Using PBE+D3(BJ) as implemented in VASP, the formation energy and mean nearest-neighbour distance were calculated for 12 crystals that contain selenium. The results are shown below.

```
crystal            formation energy (eV/atom)  mean nearest-neighbour distance (Å)
HfSe2 (CdI2 type)                     -1.3375                                 2.67
ZrHf3Te4Se3S (Cm)                     -1.1151                                 2.70
VMo3Se2S6 (Pm)                        -0.9151                                 2.39
HfMoSe4 (P-3m1)                       -0.8542                                 2.60
TiMo3Se8 (Pmm2)                       -0.7250                                 2.53
TiSn2Se3S3 (R3)                       -0.6446                                 2.53
NbW3Se8 (Pmm2)                        -0.6238                                 2.54
Al4Te3Se3 (P2/m)                      -0.5311                                 2.57
Al4Te2SeS (P31m)                      -0.4804                                 2.50
Bi2Sb2Se3S3 (Pm)                      -0.3628                                 2.78
CdPbSeS (P-6m2)                       -0.3459                                 2.67
Re3SnSe4S4 (Pmm2)                     -0.2545                                 2.45
```

In this set, no crystal has a formation energy above that of Re3SnSe4S4 (-0.2545 eV/atom), and none has one below that of HfSe2 (-1.3375 eV/atom). In this table, the mean nearest-neighbour distance and the formation energy show no clear relation. A mean formation energy of -1.1023 eV/atom is found for the 3 crystals that contain hafnium, and one of -0.5426 eV/atom for the rest.